### Calculated maximum zone-centre phonon frequency without LO shift, volume per atom, density and minimum optical phonon frequency for crystals of space group R-3m

Listed below are 13 crystals of space group R-3m. Their maximum zone-centre phonon frequency without LO shift, volume per atom, density and minimum optical phonon frequency were calculated in CP2K with PBE+D3.

```json
[
  {"crystal": "Sb", "max. phonon at Γ, no LO shift (cm⁻¹)": 146.63, "volume per atom (Å³)": 31.447, "density (g/cm³)": 6.429, "min. optical phonon at Γ (cm⁻¹)": 103.06},
  {"crystal": "Sr2Zn4InTl", "max. phonon at Γ, no LO shift (cm⁻¹)": 151.33, "volume per atom (Å³)": 23.282, "density (g/cm³)": 6.740, "min. optical phonon at Γ (cm⁻¹)": 47.46},
  {"crystal": "Lu2BiAs", "max. phonon at Γ, no LO shift (cm⁻¹)": 165.40, "volume per atom (Å³)": 25.981, "density (g/cm³)": 10.128, "min. optical phonon at Γ (cm⁻¹)": 78.40},
  {"crystal": "Sb2TeSe2", "max. phonon at Γ, no LO shift (cm⁻¹)": 188.48, "volume per atom (Å³)": 28.940, "density (g/cm³)": 6.071, "min. optical phonon at Γ (cm⁻¹)": 56.39},
  {"crystal": "In2Se3", "max. phonon at Γ, no LO shift (cm⁻¹)": 196.63, "volume per atom (Å³)": 25.804, "density (g/cm³)": 6.005, "min. optical phonon at Γ (cm⁻¹)": -66.43},
  {"crystal": "K4HgAs2", "max. phonon at Γ, no LO shift (cm⁻¹)": 220.97, "volume per atom (Å³)": 38.533, "density (g/cm³)": 3.120, "min. optical phonon at Γ (cm⁻¹)": 30.73},
  {"crystal": "LiSbSe2", "max. phonon at Γ, no LO shift (cm⁻¹)": 253.38, "volume per atom (Å³)": 23.106, "density (g/cm³)": 5.150, "min. optical phonon at Γ (cm⁻¹)": 50.39},
  {"crystal": "Bi2S3", "max. phonon at Γ, no LO shift (cm⁻¹)": 263.10, "volume per atom (Å³)": 26.061, "density (g/cm³)": 6.552, "min. optical phonon at Γ (cm⁻¹)": 43.37},
  {"crystal": "Al2TeSe2", "max. phonon at Γ, no LO shift (cm⁻¹)": 352.33, "volume per atom (Å³)": 23.624, "density (g/cm³)": 4.773, "min. optical phonon at Γ (cm⁻¹)": -40.96},
  {"crystal": "SiSn", "max. phonon at Γ, no LO shift (cm⁻¹)": 440.75, "volume per atom (Å³)": 27.736, "density (g/cm³)": 4.394, "min. optical phonon at Γ (cm⁻¹)": 54.34},
  {"crystal": "SiGe", "max. phonon at Γ, no LO shift (cm⁻¹)": 465.77, "volume per atom (Å³)": 21.883, "density (g/cm³)": 3.821, "min. optical phonon at Γ (cm⁻¹)": 77.92},
  {"crystal": "CsRbH2", "max. phonon at Γ, no LO shift (cm⁻¹)": 710.78, "volume per atom (Å³)": 29.890, "density (g/cm³)": 3.061, "min. optical phonon at Γ (cm⁻¹)": 41.28},
  {"crystal": "SiC", "max. phonon at Γ, no LO shift (cm⁻¹)": 893.86, "volume per atom (Å³)": 10.955, "density (g/cm³)": 3.039, "min. optical phonon at Γ (cm⁻¹)": 204.04}
]
```

Crystals with a higher density mostly have a lower maximum zone-centre phonon frequency without LO shift. Bi2S3 and In2Se3 go against this. Bi2S3 has the higher density (6.552 g/cm³ against 6.005 g/cm³) but a higher maximum zone-centre phonon frequency without LO shift (263.10 cm⁻¹ against 196.63 cm⁻¹). Al2TeSe2 and K4HgAs2 are a further exception: Al2TeSe2 has the higher density (4.773 g/cm³ against 3.120 g/cm³), yet its maximum zone-centre phonon frequency without LO shift is higher (352.33 cm⁻¹ against 220.97 cm⁻¹). Mean density: 3.751 g/cm³ for the 3 crystals that contain silicon, 5.803 g/cm³ for the rest. The phonon frequencies include negative values. These mark imaginary modes, so the structure is not stable in this form.